The table lists the density of states near the Fermi level and work function of 8 films that contain oxygen, calculated with PBEsol in VASP.

| crystal | crystal structure | film | DOS within 0.2 eV of the Fermi level (states/eV per atom) | work function (eV) |
|---|---|---|---|---|
| LaO(110) | rock salt | 3.6 Å | 2.0 | 3.187 |
| AuO2(001) | I4_1/amd | 11.8 Å | 0.9 | 6.480 |
| Mg3Cu2O5(001) | – | 10 Å, Cu at the surface | 0.5 | 5.415 |
| Ca5Ge2C3O5(100) | – | 9 Å, Ge at the surface | 0.5 | 4.036 |
| CrPbO4(010) | Cmmm | 13.4 Å | 0.4 | 5.912 |
| TiO(010) | C2/m | 6.2 Å | 0.4 | 2.875 |
| WO2(110) | P4_2/mnm | 10.5 Å | 0.4 | 4.902 |
| Mg3NiO4(10-10) | – | 12 Å, Ni at the surface | 0.3 | 5.585 |

The table shows no clear relation between the work function and the density of states near the Fermi level. LaO(110) shows the highest density of states near the Fermi level in the table (2.0 states/eV per atom), while Mg3NiO4(10-10) shows the lowest density of states near the Fermi level (0.3 states/eV per atom).